## Mean nearest-neighbour distance and density for crystals of space group Cm

These are my PBE results from CP2K for 8 crystals of space group Cm, listing the mean nearest-neighbour distance and density of each.

```
crystal    mean nearest-neighbour distance (Å)  density (g/cm³)
TaNbAl2O8                                1.873            5.237
TaNbCoO6                                 1.879            6.296
Sc2GeSnO7                                1.894            4.304
GaAl3N4                                  1.908            3.929
Si4SnC3                                  1.956            3.851
Zn3SnO4                                  2.027            5.673
Ta5NbN6                                  2.083           13.067
SiGe3Sn2                                 2.516            4.910
```

The density ranges from 3.851 g/cm³ for Si4SnC3 up to 13.067 g/cm³ for Ta5NbN6. As far as I can tell, the mean nearest-neighbour distance doesn't follow the density here, in either direction. The mean density is 8.200 g/cm³ among the 3 crystals that contain niobium, against 4.533 g/cm³ among those that don't. Volumes from PBE are usually slightly too large, and the densities slightly too low as a result.